For this exercise we took 6 chlorine-doped crystals that contain selenium and calculated their distance to the site's neighbours and substitution energy with SevenNet-l3i5, using SevenNet. The results are in the table.

```
crystal   crystal structure                      defect  mean distance to neighbours (Å)  substitution energy (eV)
CdHgTeSe                R3m  Cl-doped, cell of 28 atoms                            3.057                    -0.388
Na6ZnSe4             P6_3mc  Cl-doped, cell of 44 atoms                            2.901                    -0.843
BeSe            zinc blende  Cl-doped, cell of 54 atoms                            2.404                    -0.614
Cd2HgSe3              I-4m2  Cl-doped, cell of 30 atoms                            2.848                    -0.519
Cd2SeS                 P3m1  Cl-doped, cell of 36 atoms                            2.841                    -0.472
Pb4Se3S              P4/mmm  Cl-doped, cell of 32 atoms                            3.201                    -0.652
```

The highest substitution energy in the table belonged to Cl-doped CdHgTeSe, with -0.388 eV, and the lowest to Cl-doped Na6ZnSe4, with -0.843 eV. Sorting the crystals by substitution energy did not put the distance to the site's neighbours in any clear order. Averaged over the 3 crystals that contain cadmium, the substitution energy was -0.460 eV. Averaged over the others, it was -0.703 eV. The defect energies were for neutral defects, with atoms exchanged with the pure elements.